For 6 crystals with the rutile structure, we calculated the minimum direct gap and lattice parameter c with optB88-vdW, using VASP. The results are collected in the table below.

| crystal | minimum direct gap (eV) | c (Å) |
|---|---|---|
| SnO2 | 0.7 | 3.24 |
| GeO2 | 1.1 | 2.93 |
| Te2C | 1.4 | 4.59 |
| Se2C | 2.1 | 5.90 |
| CS2 | 2.7 | 5.84 |
| CO2 | 6.9 | 4.66 |

The minimum direct gap and the lattice parameter c largely go together in this set: a larger minimum direct gap usually comes with a larger lattice parameter c. One exception is given by CO2 and Se2C: the minimum direct gap is larger for CO2 (6.9 eV) than for Se2C (2.1 eV), while the lattice parameter c is smaller for CO2 (4.66 Å) than for Se2C (5.90 Å).